Computed change in volume per atom, distance to the site's neighbours and substitution energy of point defects in crystals that contain zirconium

We report the change in volume per atom, distance to the site's neighbours and substitution energy of 17 point defects in crystals that contain zirconium. All values were computed with PET-OMat-S+D3(BJ) in UPET.

\begin{tabular}{lrrrrr}
\hline
crystal & crystal structure & defect & change in volume (\%) & mean distance to neighbours (Å) & substitution energy (eV) \\
\hline
ZrPtSi & Pnma & Zn-doped, cell of 24 atoms & 0.07 & 2.5038 & 1.90 \\
ZrHfTiS6 & P3m1 & P-doped, cell of 36 atoms & -0.30 & 2.5655 & 2.68 \\
ZrSe2 & CdI2 type & Ti-doped, cell of 27 atoms & -1.54 & 2.5866 & 0.90 \\
ZrGeTe & P4/nmm & Se-doped, cell of 24 atoms & -1.18 & 3.1635 & -0.55 \\
SrZrO3 & Imma & Bi-doped, cell of 30 atoms & 2.38 & 2.2218 & 8.02 \\
Ba2Zr6BCl17 & I4/m & S-doped, cell of 26 atoms & -0.49 & 2.4628 & 1.76 \\
ZrHf3O8 & I-42m & Y-doped, cell of 48 atoms & 1.55 & 2.2323 & 1.30 \\
Zr2HfS6 & P-3m1 & Ti-doped, cell of 36 atoms & -1.33 & 2.4607 & 1.14 \\
ZrHfSeS3 & P3m1 & Br-doped, cell of 24 atoms & 0.58 & 2.7742 & 0.16 \\
Zr4Ru2N & Fd-3m & Ti-doped, cell of 28 atoms & -1.30 & 2.5998 & -0.36 \\
ZrHf2Se4S2 & P3m1 & Sb-doped, cell of 36 atoms & 0.28 & 2.8893 & 2.51 \\
ZrHfGe2O8 & I-4 & Sb-doped, cell of 24 atoms & 3.36 & 1.9964 & 2.44 \\
ZrSnSe2S2 & Pm & I-doped, cell of 24 atoms & 3.10 & 3.0126 & -0.52 \\
ZrHf2SeS5 & P3m1 & I-doped, cell of 36 atoms & 0.52 & 2.9171 & 0.06 \\
ZrS2 & CdI2 type & Se-doped, cell of 27 atoms & 0.76 & 2.6833 & 0.51 \\
ZrHfS4 & P-3m1 & I-doped, cell of 24 atoms & 2.65 & 2.9333 & 0.44 \\
ZrSnSe3S & Cm & Nb-doped, cell of 36 atoms & -1.20 & 2.5779 & 1.83 \\
\hline
\end{tabular}

No systematic dependence of the substitution energy on the change in volume per atom appears in these data. The change in volume per atom spans from -1.54 % for Ti-doped ZrSe2 to 3.36 % for Sb-doped ZrHfGe2O8. Defect energies are for neutral defects. Atoms are exchanged with the pure elements.